## Calculated maximum zone-centre phonon frequency without LO shift and lattice parameter a of crystals of the NiAs type

For 10 crystals of the NiAs type, we worked out the maximum zone-centre phonon frequency without LO shift and lattice parameter a. The method was MACE-MPA-0, and the program was MACE. The table shows the values.

```
crystal  max. phonon at Γ, no LO shift (cm⁻¹)  a (Å)
ZrSe                                      226  3.562
PtSb                                      156  4.226
NiSb                                      245  3.983
CoRu                                      214  2.637
CuBi                                      164  4.407
PdSb                                      187  4.178
CoCu                                      248  2.498
PtBi                                      139  4.419
KI                                        129  4.994
TiCu                                      276  4.028
```

The lattice parameter a is largest for KI, at 4.994 Å. It is smallest for CoCu, at 2.498 Å. Crystals with a higher maximum zone-centre phonon frequency without LO shift mostly have a smaller lattice parameter a. This is a trend, not a strict rule. TiCu does not fit the trend when compared with CoRu. It has the higher maximum zone-centre phonon frequency without LO shift of the two (276 cm⁻¹ and 214 cm⁻¹). However, its lattice parameter a is larger (4.028 Å and 2.637 Å). For maximum zone-centre phonon frequency without LO shift, NiSb and CoCu are almost equal (245 cm⁻¹ and 248 cm⁻¹). For lattice parameter a, they are clearly apart (3.983 Å and 2.498 Å). In the series NiSb 3.983 Å, PdSb 4.178 Å, PtSb 4.226 Å, one element moves down its group. The lattice parameter a goes up every time.